Logged here are 11 films with (110) faces with their net spin moment per atom, density of states near the Fermi level and mean nearest-neighbour distance, computed at the LDA level using SIESTA.

\begin{tabular}{lrrrrr}
\hline
crystal & crystal structure & film & net moment per atom (μB) & DOS within 0.2 eV of the Fermi level (states/eV per atom) & mean nearest-neighbour distance (Å) \\
\hline
AlFeRh2(110) & – & 8 Å, Fe at the surface & 0.947 & 0.744 & 2.497 \\
CoNi(110) & P4/mmm & 8.6 Å & 1.175 & 1.357 & 2.366 \\
Ga6Co4Cu5(110) & – & 10 Å, Co at the surface & 0.372 & 0.904 & 2.316 \\
Mg3Ni2O5(110) & – & 7 Å, Ni at the surface & 0.383 & 0.676 & 2.005 \\
Fe3Ni5Cu2(110) & – & 9 Å, Cu at the surface & 1.062 & 0.821 & 2.396 \\
Mn2Fe3Ni5(110) & – & 9 Å, Mn at the surface & 1.728 & 1.020 & 2.410 \\
Fe2PdPt(110) & Pmmm & 4.3 Å & 1.676 & 0.944 & 2.474 \\
Al5Fe2Ni7(110) & – & 14 Å, Fe at the surface & 0.506 & 0.703 & 2.405 \\
FeRu(110) & – & 8 Å, Ru at the surface & 1.321 & 1.481 & 2.466 \\
Fe2RuOs(110) & – & 8 Å, Os at the surface & 1.027 & 1.298 & 2.497 \\
Fe2NiRu(110) & – & 8 Å, Ni at the surface & 1.764 & 1.471 & 2.379 \\
\hline
\end{tabular}

For net spin moment per atom, the extremes are Fe2NiRu(110) at 1.764 μB and Ga6Co4Cu5(110) at 0.372 μB, the former being the largest and the latter the smallest in the set. Net spin moment per atom and density of states near the Fermi level broadly go together here: a larger net spin moment per atom usually comes with a higher density of states near the Fermi level. Compare AlFeRh2(110) and Ga6Co4Cu5(110). Although AlFeRh2(110) has the larger net spin moment per atom (0.947 μB, with 0.372 μB for Ga6Co4Cu5(110)), its density of states near the Fermi level is lower, at 0.744 states/eV per atom against 0.904 states/eV per atom. A further case: Mn2Fe3Ni5(110) has a larger net spin moment per atom than CoNi(110) (1.728 μB as opposed to 1.175 μB), and yet the density of states near the Fermi level of Mn2Fe3Ni5(110), 1.020 states/eV per atom, is lower than that of CoNi(110), 1.357 states/eV per atom. Mean net spin moment per atom: 1.254 μB for the 8 crystals that contain iron, 0.643 μB for all the others.